Here are 6 crystals that contain gallium, each with its mean nearest-neighbour distance and Young's modulus as calculated by SevenNet-l3i5. The calculations were run in SevenNet 0.13.0.

```
crystal,mean nearest-neighbour distance (Å),Young's modulus (GPa)
Ba6GaBiO2 (P4/mmm),2.9883,33
AlGa2InSbAs3 (Cm),2.5347,64
AlGaInAs3 (P3m1),2.5169,70
Al2Ga5InP8 (I-4),2.3916,99
Al6GaBP8 (F-43m),2.2397,122
GaCoO3 (cubic perovskite),1.9981,92
```

No crystal here exceeds Al6GaBP8 in Young's modulus, which reaches 122 GPa, and none falls below Ba6GaBiO2, at 33 GPa. On the whole, the mean nearest-neighbour distance and the Young's modulus move in opposite directions: where the mean nearest-neighbour distance is larger, the Young's modulus is usually lower. One exception is Al2Ga5InP8. Its mean nearest-neighbour distance of 2.3916 Å is larger than the 1.9981 Å of GaCoO3, but its Young's modulus, at 99 GPa, is higher than that of GaCoO3, at 92 GPa.

Calculations of this kind do not show whether all of these crystals can actually be made, and some of them exist only on paper.